The following table holds calculated Young's modulus and maximum atomic spin moment for 7 crystals that contain phosphorus. We run all calculations with PBEsol in the unnamed plane-wave code.

```
crystal             Young's modulus (GPa)  max. spin moment of an atom (μB)
VPO4 (Cmmm)                        380.43                               1.1
Mn2PtRuP2 (Pmn2_1)                 186.75                               2.9
GdP (rock salt)                    141.97                               6.9
LaCrPO (P4/nmm)                    125.56                               1.8
NaMnP (P4/nmm)                      84.23                               1.3
Mn2FeP6C6 (P-31m)                   77.96                               1.9
CsCr2P2 (I4/mmm)                    62.30                               1.9
```

The maximum atomic spin moment ranges from 1.1 μB for VPO4 to 6.9 μB for GdP. We find no clear link between maximum atomic spin moment and Young's modulus in these data.